We begin with a table of 6 point defects in crystals that contain rhodium, giving the maximum atomic spin moment and distance to the site's neighbours of each as calculated with r2SCAN in the program VASP 6.6.1.

```
crystal,crystal structure,defect,max. spin moment of an atom (μB),mean distance to neighbours (Å)
CaRhO3,Cmcm,5.56% N,0.544,1.803
LiRhF6,R-3,"Ir-doped, cell of 32 atoms",1.452,1.883
CrRh3,Cu3Au type,16.7% Pt,2.892,2.691
Co7Rh3,P3m1,14.3% Fe,2.922,2.537
Rh,fcc,6.25% Fe,3.278,2.679
Rh3Pb2Se2,R-3m,"Mn-doped, cell of 28 atoms",4.487,2.929
```

The distance to the site's neighbours and the maximum atomic spin moment broadly rise together: the crystals with a larger distance to the site's neighbours are, for the most part, those with a larger maximum atomic spin moment. This does not hold for every pair. Although the distance to the site's neighbours of CrRh3 with 16.7% Pt (2.691 Å) is larger than that of Co7Rh3 with 14.3% Fe (2.537 Å), the maximum atomic spin moment of CrRh3 with 16.7% Pt is smaller: 2.892 μB against 2.922 μB. At one end of the range of distances to the site's neighbours stands Mn-doped Rh3Pb2Se2, with 2.929 Å. At the other end is CaRhO3 with 5.56% N, with 1.803 Å.